Crystals that contain antimony and their bulk modulus and volume per atom

Using SevenNet at the SevenNet-0 level, we obtain the bulk modulus and volume per atom for 7 crystals that contain antimony. The table below summarizes them. Whether every crystal considered here can be made lies beyond what such calculations show. A few exist only on paper.

| crystal | structure | bulk modulus (GPa) | volume per atom (Å³) |
|---|---|---|---|
| GaIn4Sb3As2 | I-4m2 | 40.1 | 32.323 |
| ThSbSe | P4/nmm | 72.2 | 26.948 |
| CuSbTe2 | P-4m2 | 42.0 | 33.068 |
| Ga3InSb4 | Amm2 | 38.8 | 31.657 |
| BiSb3Te4Se2 | Pm | 21.4 | 32.482 |
| Al4Sb3As | R3m | 52.4 | 28.450 |
| NbSb2O7F | Cmmm | 191.2 | 12.619 |

The volume per atom spans a range from 12.619 Å³ for NbSb2O7F to 33.068 Å³ for CuSbTe2. The volume per atom and the bulk modulus largely run against each other: where the volume per atom is larger, the bulk modulus is usually lower. One exception concerns CuSbTe2 and Ga3InSb4: CuSbTe2 has the larger volume per atom, 33.068 Å³ compared with 31.657 Å³, but its bulk modulus, 42.0 GPa, is higher than the 38.8 GPa of Ga3InSb4.